This table holds calculated volume per atom and density of 14 crystals of space group C2/m. Method: PBEsol, program: VASP 6.6.1. Mean atomic mass is fixed by the formula, so it is not a result of these calculations.

| crystal | volume per atom (Å³) | mean atomic mass (u) | density (g/cm³) |
|---|---|---|---|
| SnPb4Te4S | 31.3 | 149.00 | 7.915 |
| Hf3As2 | 19.0 | 137.06 | 12.001 |
| LaCoSb3 | 24.3 | 112.62 | 7.704 |
| Ca2I3Br | 38.0 | 90.13 | 3.938 |
| TaWSi4 | 13.9 | 79.52 | 9.513 |
| BaHfAg2O4 | 17.6 | 74.44 | 7.030 |
| Cu4Ag | 12.5 | 72.41 | 9.634 |
| Nb8CN7 | 10.5 | 53.33 | 8.455 |
| Zr4CN3 | 12.1 | 52.37 | 7.215 |
| Al8Sn3C3 | 17.3 | 43.43 | 4.163 |
| YGa3Cu4O8 | 12.0 | 42.52 | 5.885 |
| Ca2VPtO6 | 10.9 | 42.22 | 6.442 |
| HfSi2Ge4SnO16 | 9.7 | 37.49 | 6.412 |
| ZrTi5N6 | 9.8 | 34.55 | 5.873 |

Where the mean atomic mass is higher, the volume per atom is usually larger too. Compare Hf3As2 and Ca2I3Br: the mean atomic mass is higher for Hf3As2 (137.06 u, against 90.13 u), but the volume per atom is smaller (19.0 Å³, against 38.0 Å³). Cu4Ag and Al8Sn3C3 likewise go against the tendency. The mean atomic mass of Cu4Ag is higher (72.41 u against 43.43 u), and still its volume per atom is smaller (12.5 Å³ against 17.3 Å³).

These calculations do not show whether all of these crystals can be made. Some exist only on paper.